The table holds calculated density, effective hole mass, mean nearest-neighbour distance and formation energy for 12 crystals of space group C2/m. The method was PBE, and the program was Quantum ESPRESSO.

| crystal | density (g/cm³) | hole mass (mₑ) | mean nearest-neighbour distance (Å) | formation energy (eV/atom) |
|---|---|---|---|---|
| CdPb5Te6 | 7.75 | 0.18 | 3.197 | -0.3849 |
| Pb6SeS5 | 7.45 | 0.14 | 2.997 | -0.5565 |
| Y6ScInN8 | 5.92 | 0.51 | 2.391 | -1.4734 |
| InCu7O4 | 5.89 | 1.45 | 1.907 | -0.4096 |
| Y6AlGaN8 | 5.78 | 0.46 | 2.338 | -1.3321 |
| Mg3Sn2PbSe6 | 5.51 | 0.23 | 2.848 | -0.8191 |
| ScInO3 | 5.35 | 2.81 | 2.066 | -2.4831 |
| Sc2Al2InN5 | 5.14 | 0.51 | 2.134 | -1.0908 |
| YSc6InN8 | 5.02 | 0.39 | 2.250 | -1.5747 |
| RbKLa2Te4 | 4.66 | 0.51 | 3.348 | -1.4988 |
| Al2O3 | 3.53 | 4.49 | 1.800 | -2.9813 |
| Ca4AsPI2 | 3.51 | 0.66 | 3.000 | -1.4782 |

CdPb5Te6 has the highest density in the table, 7.75 g/cm³. The lowest density belongs to Ca4AsPI2, with 3.51 g/cm³. There is a trend. A higher formation energy tends to go with a higher density. The trend fails for Mg3Sn2PbSe6 and Y6ScInN8. Their formation energy values are -0.8191 eV/atom and -1.4734 eV/atom. Their density values are 5.51 g/cm³ and 5.92 g/cm³. The density of Mg3Sn2PbSe6 is lower, although its formation energy is higher. Y6ScInN8 and Ca4AsPI2 have nearly the same formation energy, -1.4734 eV/atom and -1.4782 eV/atom. Their density differs clearly: 5.92 g/cm³ against 3.51 g/cm³. The mean density is 6.90 g/cm³ for the 3 crystals that contain lead. For the others it is 4.98 g/cm³.